Here we look at 7 crystals that contain cadmium. The table shows their mean nearest-neighbour distance, density and band gap. We calculated these values with LDA, using SIESTA 5.4.2. The average atomic mass is given for reference. It follows from the formula of each crystal.

```
crystal         structure  mean nearest-neighbour distance (Å)  density (g/cm³)  band gap (eV)  mean atomic mass (u)
Li2CdSn           Heusler                               2.8135            5.933           0.00                 61.25
CdCu2SnSe3S            Cm                               2.3637            5.644           0.00                 78.40
Cd2TeSe            P4/nmm                               2.7879            7.402           0.00                107.85
Mg4CdSe2S3            R3m                               2.4729            3.202           2.23                 46.38
In2Cd        antifluorite                               2.9197            7.411           0.00                114.02
Cd2HgSe3             P3m1                               2.5998            6.753           0.00                110.39
CdCu2GeTe4          I-42m                               2.5834            6.140           0.00                102.82
```

Now compare the mean nearest-neighbour distance with the density. Crystals with a larger mean nearest-neighbour distance mostly have a higher density as well. This is a tendency, not a strict rule. Here is one exception. The mean nearest-neighbour distance of Li2CdSn is 2.8135 Å, and that of Cd2HgSe3 is 2.5998 Å. So Li2CdSn has the larger mean nearest-neighbour distance. But the density of Li2CdSn is lower: 5.933 g/cm³, compared with 6.753 g/cm³ for Cd2HgSe3. Which crystal has the largest mean nearest-neighbour distance? The answer is In2Cd, with 2.9197 Å. The smallest mean nearest-neighbour distance is found for CdCu2SnSe3S, with 2.3637 Å.